This table holds 6 crystals of space group R-3m that contain arsenic. Its columns give the volume per atom, Poisson's ratio and longitudinal speed of sound. All values came from r2SCAN calculations in the unnamed code.

```
crystal   volume per atom (Å³)  Poisson's ratio  longitudinal speed of sound (km/s)
Ti2AsC                    13.4             0.29                                7.20
MgSn2As2                  24.1             0.25                                4.01
Al2AsP                    17.1             0.27                                6.63
K4CdAs2                   38.4             0.29                                3.21
NaAsSe2                   23.0             0.23                                4.29
In2AsP                    21.8             0.30                                4.44
```

Ranking by longitudinal speed of sound and ranking by volume per atom were exact opposites. K4CdAs2 had the largest volume per atom in the table, 38.4 Å³. Ti2AsC had the smallest, 13.4 Å³.